## Table of Poisson's ratio, longitudinal speed of sound and shear modulus for crystals of space group P2/c

I calculated the Poisson's ratio, longitudinal speed of sound and shear modulus of 9 crystals of space group P2/c with SevenNet-l3i5, using SevenNet, and put the results in the table below. The mean atomic mass column comes straight from the chemical formula, not from the calculations.

| crystal | Poisson's ratio | mean atomic mass (u) | longitudinal speed of sound (km/s) | shear modulus (GPa) |
|---|---|---|---|---|
| TiTaV2C4 | 0.265 | 47.34 | 7.9 | 160.0 |
| Ta3NbC4 | 0.286 | 85.47 | 6.5 | 158.6 |
| NbAlO4 | 0.345 | 30.65 | 7.6 | 67.7 |
| AlGaCu2O4 | 0.326 | 35.97 | 6.6 | 62.2 |
| NbGaO4 | 0.349 | 37.77 | 6.9 | 62.2 |
| YNbO4 | 0.315 | 40.97 | 6.4 | 59.1 |
| SnSiO3 | 0.230 | 38.96 | 5.2 | 43.6 |
| TaNb2In | 0.381 | 120.40 | 4.4 | 36.8 |
| Pb4SeS3 | 0.298 | 125.49 | 3.3 | 23.5 |

The Poisson's ratio ranges from 0.230 for SnSiO3 up to 0.381 for TaNb2In. I can't see any clear relation between the shear modulus and the Poisson's ratio in this table.